# Calculated values of layer spacing and minimum direct gap for sheets that contain selenium

For 11 sheets that contain selenium, the following table gives the layer spacing and minimum direct gap. These values come from calculations with PBE+D3(BJ), carried out in GPAW.

| crystal | form | layer spacing (Å) | minimum direct gap (eV) |
|---|---|---|---|
| ZrHfSe4 | 4 layers | 6.061 | 0.24 |
| ZrPtSe2S2 | 2 layers | 5.815 | 0.46 |
| TiSe2 | parallel, Se over Ti | 6.179 | 0.64 |
| SiSeS | 3 layers | 5.894 | 0.95 |
| Ga2In2TeSe3 | 2 layers | 8.311 | 0.98 |
| InSe | turned 180°, Se over a hollow | 8.254 | 1.10 |
| SnSeS | turned 180°, Se over Se | 5.902 | 1.20 |
| WSeS | parallel, Se over a hollow | 6.212 | 1.26 |
| SrSbSe3 | 2 layers | 7.081 | 1.59 |
| Al2TeSe | turned 180°, Se over Te | 8.994 | 1.75 |
| Al2SeS | turned 180°, Se over S | 8.579 | 2.51 |

The minimum direct gap ranges from 0.24 eV for ZrHfSe4 up to 2.51 eV for Al2SeS, so these two crystals mark the smallest and the largest minimum direct gap in the table. A general trend links the two properties, in that a larger layer spacing usually comes with a larger minimum direct gap. Compare Ga2In2TeSe3 with WSeS: Ga2In2TeSe3 has the larger layer spacing, 8.311 Å against 6.212 Å, while its minimum direct gap of 0.98 eV is smaller than the 1.26 eV of WSeS.